## Phosphorus-doped crystals, calculated change in volume per atom, distance to the site's neighbours and substitution energy

The table lists change in volume per atom, distance to the site's neighbours and substitution energy for 13 phosphorus-doped crystals. All values were calculated with MACE-MPA-0 in MACE.

| crystal | crystal structure | defect | change in volume (%) | mean distance to neighbours (Å) | substitution energy (eV) |
|---|---|---|---|---|---|
| Al2SbAs | P3m1 | P-doped, cell of 36 atoms | -0.650 | 2.43 | -0.1 |
| OsS2 | Pa-3 | P-doped, cell of 48 atoms | 0.207 | 2.35 | 0.0 |
| Ga2SbAs | R3m | P-doped, cell of 28 atoms | -0.956 | 2.44 | 0.0 |
| PdPtTe2Se2 | Pm | P-doped, cell of 24 atoms | -0.792 | 2.38 | 0.6 |
| MgGeAs2 | I-42d | P-doped, cell of 32 atoms | -0.601 | 2.38 | 0.7 |
| Ti2CN | R-3m | P-doped, cell of 28 atoms | 3.083 | 2.32 | 1.0 |
| TaNbCN | P3m1 | P-doped, cell of 32 atoms | 2.700 | 2.36 | 1.4 |
| Zr3CN | R3c | P-doped, cell of 30 atoms | 2.766 | 2.49 | 1.6 |
| RhIr3O8 | Cmmm | P-doped, cell of 24 atoms | 4.402 | 2.12 | 2.1 |
| ZrTiN2 | P4/mmm | P-doped, cell of 32 atoms | 2.404 | 2.36 | 2.7 |
| LaGd3O6 | Pm | P-doped, cell of 30 atoms | 5.322 | 3.02 | 5.3 |
| Mg2CdO3 | P-3m1 | P-doped, cell of 24 atoms | 5.888 | 2.42 | 5.6 |
| PbTiO3 | Pmm2 | P-doped, +0.75% biaxial strain in the (100) plane, cell of 30 atoms | 7.666 | 2.52 | 5.8 |

The substitution energy ranges from -0.1 eV for P-doped Al2SbAs to 5.8 eV for P-doped PbTiO3. Crystals with a higher substitution energy mostly have a larger change in volume per atom as well. An exception: P-doped ZrTiN2 has a higher substitution energy than P-doped Ti2CN (2.7 eV against 1.0 eV), yet its change in volume per atom of 2.404 % is smaller than the 3.083 % of P-doped Ti2CN. Splitting the table, the 4 crystals that contain oxygen average 4.7 eV in substitution energy. The others average 0.9 eV. Defect energies are given for neutral defects. Atoms are exchanged with the pure elements.